### Distance to the site's neighbours and change in volume per atom of point defects in crystals that contain aluminium

Here we compare distance to the site's neighbours and change in volume per atom for 17 point defects in crystals that contain aluminium. The values come from calculations with MACE-MPA-0, run in MACE 0.3.16.

<table>
<tr><th>crystal</th><th>crystal structure</th><th>defect</th><th>mean distance to neighbours (Å)</th><th>change in volume (%)</th></tr>
<tr><td>Al2Ni</td><td>CdI2 type</td><td>12.5% Cd</td><td>2.6471</td><td>4.2</td></tr>
<tr><td>Y2Sc2Al3N7</td><td>R-3m</td><td>14.3% O</td><td>2.2933</td><td>2.8</td></tr>
<tr><td>Al2O3</td><td>C2/m</td><td>As-doped, cell of 60 atoms</td><td>2.3413</td><td>2.7</td></tr>
<tr><td>Sc4AlInN6</td><td>Cm</td><td>12.5% Cd</td><td>2.3582</td><td>2.0</td></tr>
<tr><td>Sc2Al2InN5</td><td>R3m</td><td>Zn-doped, cell of 40 atoms</td><td>2.2112</td><td>1.0</td></tr>
<tr><td>TiAlC2</td><td>R-3m</td><td>B-doped, cell of 28 atoms</td><td>2.2116</td><td>0.8</td></tr>
<tr><td>AlGa2In2P5</td><td>Cm</td><td>As-doped, cell of 30 atoms</td><td>2.5017</td><td>0.7</td></tr>
<tr><td>AlN</td><td>wurtzite</td><td>5.56% Zn</td><td>2.0326</td><td>0.4</td></tr>
<tr><td>AlPt3</td><td>Cu3Au type</td><td>Ga-doped, cell of 32 atoms</td><td>2.7895</td><td>0.2</td></tr>
<tr><td>AlInSbAs</td><td>P3m1</td><td>Zn-doped, cell of 36 atoms</td><td>2.6159</td><td>0.1</td></tr>
<tr><td>VAl</td><td>P4/mmm</td><td>6.25% Ga</td><td>2.7316</td><td>-0.1</td></tr>
<tr><td>Sc2AlN3</td><td>P2/m</td><td>Hf-doped, cell of 24 atoms</td><td>2.1791</td><td>-0.2</td></tr>
<tr><td>GaAlN2</td><td>P3m1</td><td>11.1% Si</td><td>1.7963</td><td>-0.3</td></tr>
<tr><td>TiAlCu6</td><td>Pmm2</td><td>Si-doped, cell of 32 atoms</td><td>2.5952</td><td>-0.5</td></tr>
<tr><td>AlIn2As3</td><td>I-4m2</td><td>P-doped, cell of 30 atoms</td><td>2.4965</td><td>-0.8</td></tr>
<tr><td>Al5SbAs4</td><td>R3m</td><td>S-doped, cell of 30 atoms</td><td>2.4956</td><td>-1.4</td></tr>
<tr><td>Al2InN3</td><td>Cm</td><td>16.7% Si</td><td>1.8126</td><td>-2.3</td></tr>
</table>

In this table, distance to the site's neighbours and change in volume per atom show no clear relation.